**Calculated volume per atom and density of crystals that contain sulfur**

The table below lists the calculated volume per atom and density of 7 crystals that contain sulfur. All values were obtained with RPBE in GPAW 26.7.0.

```
crystal	volume per atom (Å³)	density (g/cm³)
BeS (zinc blende)	14.95	2.28
ZnS (zinc blende)	20.92	3.87
BaS (rock salt)	34.66	4.06
CdS (zinc blende)	27.14	4.42
HgS (zinc blende)	28.31	6.82
MgS (wurtzite)	23.81	1.97
ScS (rock salt)	18.17	3.52
```

The density and the volume per atom tend to rise together: a higher density usually comes with a larger volume per atom. Not every pair follows the rule. For ScS the density is 3.52 g/cm³ and for MgS it is 1.97 g/cm³, yet the volume per atom of ScS (18.17 Å³) is smaller than that of MgS (23.81 Å³). Density is the mean atomic mass divided by the volume per atom. With the mass in u and the volume in Å³, multiplying the ratio by 1.6605 gives the density in g/cm³. Of all entries, BeS shows the smallest volume per atom, 14.95 Å³, and BaS the largest, 34.66 Å³. The series ZnS 20.92 Å³, CdS 27.14 Å³, HgS 28.31 Å³ replaces one element by the next one down the same group, and the volume per atom increases with every step.